Calculated formation energy and mean nearest-neighbour distance of crystals that contain molybdenum

The following table gives calculated values of the formation energy and mean nearest-neighbour distance for 9 crystals that contain molybdenum. All calculations were carried out with LDA in SIESTA 5.4.2.

| crystal | formation energy (eV/atom) | mean nearest-neighbour distance (Å) |
|---|---|---|
| Mo4TeSe4S3 (Pm) | -0.7890 | 2.461 |
| TiTa2Nb2MoN6 (P-6) | -1.7107 | 2.046 |
| WMoO6 (P4cc) | -2.3870 | 1.821 |
| TaVMo2O11 (R3m) | -2.4992 | 1.772 |
| WMoSb2I2 (P-6m2) | 0.2653 | 2.777 |
| AlMo (R-3m) | 0.0000 | 2.753 |
| Nb2W3Mo3 (R-3m) | -0.0716 | 2.730 |
| MoSnS4 (Cm) | -0.5883 | 2.428 |
| VMoSn2Se8 (P2/m) | -0.4174 | 2.538 |

Where the formation energy was higher, the mean nearest-neighbour distance was mostly larger too. One exception was MoSnS4: its formation energy was higher than that of Mo4TeSe4S3 (-0.5883 eV/atom against -0.7890 eV/atom), yet its mean nearest-neighbour distance, 2.428 Å, was smaller than the 2.461 Å of Mo4TeSe4S3.